**Crystals that contain selenium, calculated formation energy and volume per atom**

Listed below are 16 crystals that contain selenium together with their formation energy and volume per atom. All values were calculated with PBE+D3(BJ) using VASP.

```
crystal        structure  formation energy (eV/atom)  volume per atom (Å³)
Bi2Sb6Te6Se5S         Pm                     -0.2278                  29.1
SbAsSeSI2             Pm                     -0.4133                  28.6
In3Se2S               Cm                     -0.5114                  28.3
SnTeSe                Pm                     -0.2252                  27.8
InBiSe              P3m1                     -0.1576                  27.6
SnSe2           P6_3/mmc                     -0.1721                  24.4
Hf2Sn2Se5S3           Pm                     -0.8851                  24.2
Sn4SeS7               Pm                     -0.5055                  22.9
VSn3Se4S4          P-3m1                     -0.4807                  22.5
VInSe4            Pmn2_1                     -0.4131                  22.0
VPt2Te2Se4         P-3m1                     -0.3889                  21.6
Re4Te2Se5S            Pm                     -0.1463                  20.6
HfReSe2S2           P3m1                     -0.7584                  20.5
Pt4TeSe4S3            Pm                     -0.3965                  19.3
ReMo3Se3S5            Pm                     -0.7254                  18.1
CuSe           NiAs type                     -0.0626                  16.4
```

The formation energy of CuSe, -0.0626 eV/atom, is the highest value in the table. At the other end, -0.8851 eV/atom is obtained for Hf2Sn2Se5S3. In this table, formation energy and volume per atom do not appear to be related in any clear way. The 10 crystals that contain sulfur have a mean formation energy of -0.5050 eV/atom, the others one of -0.2366 eV/atom. For SbAsSeSI2 and VInSe4, almost equal values of formation energy are found, -0.4133 eV/atom and -0.4131 eV/atom, while the volume per atom differs clearly: 28.6 Å³ against 22.0 Å³.